## Computed density of states near the Fermi level and defect formation energy of point defects in crystals that contain molybdenum

For 13 point defects in crystals that contain molybdenum, the density of states near the Fermi level and defect formation energy were calculated with PBEsol using VASP 6.6.1, and the results are collected in the table.

| crystal | crystal structure | defect | DOS within 0.4 eV of the Fermi level (states/eV per atom) | defect formation energy (eV) |
|---|---|---|---|---|
| MoB4 | Immm | B vacancy, cell of 39 atoms | 0.186 | 2.50 |
| Zr3Hf2MoN6 | Amm2 | Hf-on-Zr antisite (site 3 of 3), cell of 24 atoms | 0.374 | -0.05 |
| TaMo | Cmmm | Mo vacancy, cell of 31 atoms | 0.785 | 3.71 |
| Al7Mo | Pm-3 | C interstitial, cell of 33 atoms | 0.257 | 1.28 |
| MoP | WC type | P interstitial, cell of 37 atoms | 0.408 | 6.43 |
| Al3CuIrMo3 | P3m1 | Ir interstitial, cell of 33 atoms | 0.599 | -2.18 |
| TaMoN2 | P-6m2 | Mo-on-Ta antisite, cell of 36 atoms | 0.435 | 1.22 |
| Be2Mo | P6_3/mmc | Mo-on-Be antisite (site 2 of 2), cell of 36 atoms | 0.352 | 3.93 |
| W2MoSi6 | Fmmm | Si vacancy (next to 3 Mo, 5 Si and 2 W), cell of 26 atoms | 0.343 | 3.05 |
| NbMoC2 | P-3m1 | Nb vacancy, cell of 35 atoms | 0.572 | 5.03 |
| NbMoAs2 | P-3m1 | As-on-Nb antisite (site 2 of 2), cell of 32 atoms | 0.484 | 3.58 |
| MoSiGe | Pnma | Ge-on-Mo antisite, cell of 24 atoms | 0.268 | 4.49 |
| PtMo3 | Pm-3n | Pt-on-Mo antisite, cell of 32 atoms | 0.896 | -0.24 |

In this table, the defect formation energy and the density of states near the Fermi level showed no clear relation. The Pt-on-Mo antisite in PtMo3 gave the highest density of states near the Fermi level of all the crystals listed (0.896 states/eV per atom), and the B vacancy in MoB4 gave the lowest density of states near the Fermi level (0.186 states/eV per atom).

The defects were neutral, and their energies referred to atoms exchanged with the pure elements.